This entry collects the electron–phonon coupling constant, basal-plane product of resistivity and mean free path, density and lattice parameter a of 7 crystals of space group P4/nmm that contain nitrogen. The values are results of PBEsol calculations performed with the unnamed plane-wave code.

```
crystal  electron–phonon coupling λ  basal-plane product of resistivity and mean free path (×10⁻¹⁶ Ω m²)  density (g/cm³)  a (Å)
ZrTiN                         0.962                                                                  8.7            6.248  2.989
TaNbN                         0.618                                                                  6.8           12.397  3.120
HfNbN                         0.510                                                                 10.8           11.456  3.261
ZrTaN                         0.455                                                                  9.5           11.185  3.301
TaVN                          0.378                                                                  8.8           11.988  3.042
ZrVN                          0.332                                                                 12.0            6.922  3.206
CaGaN                         0.259                                                                 18.6            4.415  3.531
```

The values of basal-plane product of resistivity and mean free path lie between 6.8 ×10⁻¹⁶ Ω m², found for TaNbN, and 18.6 ×10⁻¹⁶ Ω m², found for CaGaN. As a rule, the electron–phonon coupling constant and the basal-plane product of resistivity and mean free path move in opposite directions in this table, although individual crystals may depart from this. An exception is found in HfNbN and TaVN. The electron–phonon coupling constant of HfNbN is larger (0.510 against 0.378), but its basal-plane product of resistivity and mean free path, at 10.8 ×10⁻¹⁶ Ω m², is larger than that of TaVN, at 8.8 ×10⁻¹⁶ Ω m². A mean basal-plane product of resistivity and mean free path of 8.4 ×10⁻¹⁶ Ω m² is found for the 3 crystals that contain tantalum, and one of 12.5 ×10⁻¹⁶ Ω m² for all other crystals in the table.